The table below lists the elastic constant C12, density and Debye temperature of 9 crystals of space group P-6, all calculated with PET-OMat-S in UPET.

```
crystal      C12 (GPa)  density (g/cm³)  elastic Debye temperature (K)
Ta3NbV2N6          227            10.43                          572.4
TaNbN2             213            10.72                          578.6
TiTa2Nb2WN6        212            10.54                          567.2
TaNbC2             192            10.03                          490.8
Hf3Si3N8           147             6.35                          366.5
Mn3Ru3AsP2         125             8.20                          424.5
Hf3Co3Si2Ge        113            10.55                          389.4
Mg5Co9P7           108             5.47                          493.4
Ge3Sn3N8            68             5.55                          410.2
```

There is a rough trend that the density is higher where the elastic constant C12 is higher. The trend breaks for TaNbC2 and Hf3Co3Si2Ge. TaNbC2 has an elastic constant C12 of 192 GPa and Hf3Co3Si2Ge one of 113 GPa, yet the density is 10.03 g/cm³ for TaNbC2 and 10.55 g/cm³ for Hf3Co3Si2Ge, so lower for TaNbC2.

The highest density in the table belongs to TaNbN2 (10.72 g/cm³), the lowest density to Mg5Co9P7 (5.47 g/cm³). Averaged over the 4 crystals that contain niobium, the density is 10.43 g/cm³. For the rest it is 7.22 g/cm³.